### Films that contain cobalt compared by density of states near the Fermi level and net spin moment per atom

This table holds density of states near the Fermi level and net spin moment per atom for 8 films that contain cobalt. The values come from r2SCAN+rVV10 calculations in the unnamed plane-wave code. Before these calculations, each structure was relaxed with PBEsol.

```
crystal          crystal structure    film  DOS within 0.2 eV of the Fermi level (states/eV per atom)  net moment per atom (μB)
CaCo2P2(100)                I4/mmm   7.6 Å                                                      0.480                       0.0
CoCu5Pt(010)                    Cm   5.2 Å                                                      0.399                       0.3
CoRu(001)                     Cmcm  11.7 Å                                                      1.255                       0.8
CoNiRu(001)                 P2_1/m  12.3 Å                                                      1.233                       1.1
Co2Ni2Cu(10-11)               R-3m   6.4 Å                                                      0.770                       1.1
Co3B(001)                     Pnma   6.5 Å                                                      0.734                       1.1
Co2Cu(001)                    P2/m  12.1 Å                                                      0.643                       1.2
MnCo2Si(110)               Heusler   5.9 Å                                                      0.530                       1.4
```

CoRu(001) has the highest density of states near the Fermi level in the table (1.255 states/eV per atom), and CoCu5Pt(010) has the lowest (0.399 states/eV per atom). There is no evident relation between net spin moment per atom and density of states near the Fermi level in these data.